Sheets that contain sulfur: energy above the bulk, maximum atomic spin moment and mean nearest-neighbour distance

We use VASP 6.6.1 to calculate, with rev-vdW-DF2, the energy above the bulk, maximum atomic spin moment and mean nearest-neighbour distance of 7 sheets that contain sulfur. The table collects the results.

```
crystal,form,energy above the bulk (J/m²),max. spin moment of an atom (μB),mean nearest-neighbour distance (Å)
VS2,2 layers,0.419,0.76,2.351
MnGa2S4,2 layers,0.403,3.87,2.323
Ni2SbPS6,2 layers,0.405,0.65,2.224
Mn2AsPS6,single layer,0.127,1.98,2.200
MnSnP2S6,2 layers,0.269,4.21,2.189
MnNiP2S6,single layer,0.304,4.25,2.142
FeC2S2N2,single layer,0.244,3.37,1.424
```

Crystals with a higher energy above the bulk mostly have a larger mean nearest-neighbour distance as well. Compare MnNiP2S6 and Mn2AsPS6. The energy above the bulk of MnNiP2S6 is higher, 0.304 J/m² against 0.127 J/m², but its mean nearest-neighbour distance is smaller: 2.142 Å against 2.200 Å. VS2 has the highest energy above the bulk in the table, 0.419 J/m², and Mn2AsPS6 has the lowest energy above the bulk, 0.127 J/m².